For 11 crystals of space group P-31c, the density and lattice parameter a given below were calculated with PET-OMat-S using UPET 0.3.1.

| crystal | density (g/cm³) | a (Å) |
|---|---|---|
| Na3CrCl6 | 2.21 | 6.902 |
| CaLiAlF6 | 2.87 | 5.072 |
| KPtS6I | 3.59 | 6.256 |
| Na3CrI6 | 3.87 | 7.918 |
| Ti2O3 | 4.35 | 5.109 |
| LiGaPdF6 | 4.59 | 5.150 |
| V6PN2 | 5.68 | 5.203 |
| Ti2Te3 | 6.20 | 6.810 |
| Fe2Te3 | 7.98 | 6.711 |
| Hf6O | 13.17 | 5.556 |
| Ta6CN2 | 15.25 | 5.339 |

The table shows no clear relation between the density and the lattice parameter a. The lattice parameter a ranges from 5.072 Å for CaLiAlF6 to 7.918 Å for Na3CrI6.